**Properties of crystals of three elements: minimum optical phonon frequency, volume per atom and elastic constant C12**

The table below lists the minimum optical phonon frequency, volume per atom and elastic constant C12 of 11 crystals of three elements, calculated with PET-MAD-S 1.6 in UPET. The mean atomic mass is not a calculated result but follows directly from the chemical formula.

```
crystal,min. optical phonon at Γ (cm⁻¹),volume per atom (Å³),mean atomic mass (u),C12 (GPa)
Al6AsN5 (P3m1),33.5,12.22,25.6,99
ZnAl4Cu (I422),138.6,14.97,39.5,76
CdCu3S4 (P3m1),35.7,18.98,53.9,66
K3Na2Br5 (I4/mmm),28.6,32.37,56.3,16
WSiC2 (P-4m2),205.3,11.59,59.0,126
TaNb2N3 (R32),218.5,10.87,68.1,134
Al3GaPd4 (R3),112.0,14.49,72.0,97
TiWN (P3m1),106.5,12.01,81.9,180
Ge2TeSe (P4/mmm),-129.0,24.63,88.0,55
Ba4BiSb (I4mm),46.7,43.70,146.7,9
CuIr2W (P4/mmm),100.8,14.04,158.0,84
```

Of the crystals listed, TiWN has the highest elastic constant C12, at 180 GPa, and Ba4BiSb has the lowest, at 9 GPa. As a rule, though with some exceptions, the volume per atom is smaller for crystals whose elastic constant C12 is higher. The tendency does not hold for Al3GaPd4 and CuIr2W: Al3GaPd4 has the higher elastic constant C12 of the two, 97 GPa against 84 GPa, but its volume per atom, 14.49 Å³, is larger than that of CuIr2W, 14.04 Å³.

The phonon table reports imaginary frequencies as negative values, and any such value indicates that the structure is not stable in this form.